# Crystals with the antifluorite structure compared by shear modulus and elastic constant C11

Here we have 11 crystals with the antifluorite structure. For each one, the shear modulus and elastic constant C11 were calculated with LDA in VASP.

| crystal | shear modulus (GPa) | C11 (GPa) |
|---|---|---|
| Li2Se | 29.29 | 74 |
| Mg2C | 89.54 | 302 |
| In2Au | 22.83 | 104 |
| Rb2Te | 5.84 | 23 |
| Cd2C | 42.50 | 214 |
| Na2Te | 12.17 | 38 |
| K2Te | 7.40 | 27 |
| Cs2Te | 3.99 | 19 |
| Li2Te | 19.92 | 51 |
| Mg2Sn | 30.13 | 81 |
| Mg2Ge | 46.22 | 118 |

Mg2C has the highest shear modulus here, 89.54 GPa. Cs2Te has the lowest, 3.99 GPa. Put the shear modulus next to the elastic constant C11. Where the shear modulus is higher, the elastic constant C11 is mostly higher as well. Li2Se and In2Au break the pattern. The shear modulus of Li2Se is higher: 29.29 GPa against 22.83 GPa. But its elastic constant C11 is lower: 74 GPa against 104 GPa.